**Calculated defect formation energy and outward shift of the neighbours of point defects in crystals that contain silicon**

Using SevenNet-l3i5 in SevenNet, the defect formation energy and outward shift of the neighbours were calculated for 11 point defects in crystals that contain silicon, and these values make up the table below.

| crystal | crystal structure | defect | defect formation energy (eV) | mean outward shift of neighbours (Å) |
|---|---|---|---|---|
| RuSi | CsCl type | Ru vacancy, cell of 31 atoms | 1.62 | 0.02 |
| NdRh2Si2 | I4/mmm | Rh vacancy, cell of 24 atoms | 2.35 | -0.08 |
| HfSiO4 | Cmmm | O vacancy (next to 1 Hf and 2 Si), cell of 23 atoms | 5.11 | 0.32 |
| BaAlCdSi2 | P3m1 | Si vacancy (next to 1 Al and 3 Cd), cell of 29 atoms | -0.13 | -0.05 |
| Si2Ge3SnN8 | C2 | Ge-on-Si antisite, cell of 28 atoms | 2.38 | 0.09 |
| SiGe3 | R-3m | Ge-on-Si antisite, cell of 32 atoms | -0.09 | 0.05 |
| SiGe2Sn | R3m | Ge-on-Sn antisite (site 2 of 2), cell of 32 atoms | -0.13 | -0.14 |
| ThFe2SiC | Cmcm | Th vacancy, cell of 29 atoms | 4.28 | 0.04 |
| Si5SnC6 | P3m1 | Si vacancy (site 2 of 5), cell of 35 atoms | 6.55 | 0.36 |
| Si3Ge | P3m1 | Si vacancy (site 4 of 9), cell of 47 atoms | 1.70 | -0.58 |
| SiGe5N8 | Pm | Ge vacancy (site 2 of 5), cell of 27 atoms | 9.05 | 0.05 |

The outward shift of the neighbours ranges from -0.58 Å for the Si vacancy in Si3Ge, which has the smallest outward shift of the neighbours, up to 0.36 Å for the Si vacancy in Si5SnC6, which has the largest outward shift of the neighbours. The outward shift of the neighbours and the defect formation energy appear to be linked, since a larger outward shift of the neighbours generally comes with a higher defect formation energy in this set. An example that breaks the trend is the Si vacancy in BaAlCdSi2, whose outward shift of the neighbours of -0.05 Å is larger than the -0.58 Å of the Si vacancy in Si3Ge, but whose defect formation energy of -0.13 eV is lower than the 1.70 eV of the Si vacancy in Si3Ge. The crystals the Ge-on-Si antisite in SiGe3 and the Rh vacancy in NdRh2Si2 break the pattern as well, since the Ge-on-Si antisite in SiGe3 combines the larger outward shift of the neighbours of the two (0.05 Å vs. -0.08 Å) with a lower defect formation energy (-0.09 eV vs. 2.35 eV). The defects are taken to be neutral, and their energies are given for atoms exchanged with the pure elements.